Computed mean nearest-neighbour distance and formation energy for a set of crystals that contain hafnium

The following table gives 6 crystals that contain hafnium together with their mean nearest-neighbour distance and formation energy, as obtained from LDA calculations run in VASP 6.6.1. The mean atomic mass, by contrast, is not a result of the calculations. It can be found from the formula.

| crystal | structure | mean nearest-neighbour distance (Å) | formation energy (eV/atom) | mean atomic mass (u) |
|---|---|---|---|---|
| HfSi4GeN8 | R3m | 1.8523 | -1.147 | 34 |
| HfSn3O8 | C2/m | 2.0482 | -2.512 | 55 |
| SrHfTiPbO6 | I-4 | 2.0851 | -3.248 | 62 |
| BaCaHf2O6 | Amm2 | 2.1255 | -3.750 | 63 |
| Zr2HfSe6 | Immm | 2.7316 | -1.043 | 93 |
| Hf2Se3S | P3m1 | 2.5945 | -1.423 | 104 |

The formation energy ranges from -3.750 eV/atom for BaCaHf2O6 up to -1.043 eV/atom for Zr2HfSe6. The formation energy and the mean nearest-neighbour distance seem to vary independently in this set of crystals, with no clear pattern linking them.